This section reports density, formation energy and volume per atom of 8 crystals of space group P-62m, computed with PBEsol in CP2K.

```
crystal      density (g/cm³)  formation energy (eV/atom)  volume per atom (Å³)
Sr2H3NO6                 3.6                       -1.65                  11.2
Ca2H3NO6                 2.8                       -1.65                   9.7
Ba2H3NO6                 4.0                       -1.62                  13.4
LaPtSn                  10.5                       -1.01                  23.9
Sc6GaTe2                 5.0                       -0.75                  21.9
CaCdGe                   5.4                       -0.51                  22.9
Mo4P2C                   8.3                       -0.44                  13.1
Cr3Ag2TeSe6              6.9                       -0.25                  19.4
```

Crystals with a higher density tend to have a larger volume per atom as well, though not in every case. The tendency does not hold for Mo4P2C compared with Sc6GaTe2. With a higher density (8.3 g/cm³, against 5.0 g/cm³ for Sc6GaTe2), Mo4P2C has a smaller volume per atom, 13.1 Å³ against 21.9 Å³. For all crystals, the density is the mean atomic mass in u divided by the volume per atom in Å³, times 1.6605 to obtain g/cm³.